# Crystals that contain gallium: Poisson's ratio, Young's modulus, transverse speed of sound and elastic constant C12

Here we collect the Poisson's ratio, Young's modulus, transverse speed of sound and elastic constant C12 of 7 crystals that contain gallium. The values come from calculations with PET-MAD-S 1.6, run in UPET.

| crystal | structure | Poisson's ratio | Young's modulus (GPa) | transverse speed of sound (km/s) | C12 (GPa) |
|---|---|---|---|---|---|
| GaCuTeSe | P3m1 | 0.31 | 63 | 2.06 | 43.72 |
| Ga5InSb4As2 | P3m1 | 0.25 | 77 | 2.37 | 31.66 |
| GaSb | wurtzite | 0.24 | 78 | 2.40 | 32.35 |
| Al2Ga4As3N3 | P3m1 | 0.28 | 139 | 3.27 | 54.18 |
| YScGaN3 | P3m1 | 0.31 | 219 | 3.80 | 135.06 |
| AlGa3In2N6 | P31m | 0.28 | 231 | 3.85 | 118.24 |
| ScAlGaN3 | I4mm | 0.21 | 390 | 5.55 | 44.42 |

If we sort the table by Young's modulus, it is also sorted by transverse speed of sound. No crystal is out of place. A mean Young's modulus of 245 GPa holds for the 4 crystals that contain nitrogen. The other crystals have a mean Young's modulus of 73 GPa.